## Point defects in crystals that contain oxygen and their defect formation energy, gap between filled and empty levels and maximum shift of a host atom

For 12 point defects in crystals that contain oxygen, the defect formation energy, gap between filled and empty levels and maximum shift of a host atom were calculated with PBE using the unnamed code and are given below.

```
crystal,crystal structure,defect,defect formation energy (eV),gap between filled and empty levels (eV),max. shift of a host atom (Å)
WMoO6,P4mm,"O vacancy (next to 1 W), cell of 31 atoms",3.13,0.0,0.521
Cd2SnO4,Pbam,"Cd vacancy, cell of 27 atoms",4.30,0.0,0.816
Zn3CdO4,Cm,"O vacancy (site 8 of 8), cell of 31 atoms",3.10,0.7,0.504
MgZnO2,P-4m2,"Mg vacancy, cell of 31 atoms",8.05,0.0,0.237
CsAgO,I4/mmm,"O vacancy, cell of 35 atoms",2.62,1.4,0.188
ZnCr2O4,I4_1/amd,"Li interstitial, cell of 29 atoms",1.25,0.0,0.325
KBa3Ru2O9,P6_3/mmc,"Ru vacancy, cell of 29 atoms",7.86,0.0,0.516
YTaO4,P2/c,"Y vacancy, cell of 23 atoms",14.20,0.1,0.291
ScGaO3,Cm,"O vacancy (next to 1 Ga and 3 Sc), cell of 29 atoms",5.51,1.9,0.247
InBO3,R-3c,"H interstitial, cell of 41 atoms",1.74,0.0,0.269
LiSiNO,Pca2_1,"Li-on-Si antisite, cell of 32 atoms",8.47,0.2,0.322
B3BiO6,C2,"O vacancy (site 2 of 3), cell of 29 atoms",4.64,2.8,0.549
```

The gap between filled and empty levels shows no clear dependence on the maximum shift of a host atom among these crystals. With 0.816 Å, the maximum shift of a host atom of the Cd vacancy in Cd2SnO4 is the largest in the table. That of the O vacancy in CsAgO, 0.188 Å, is the smallest. The defects are neutral, and their energies refer to atoms exchanged with the pure elements.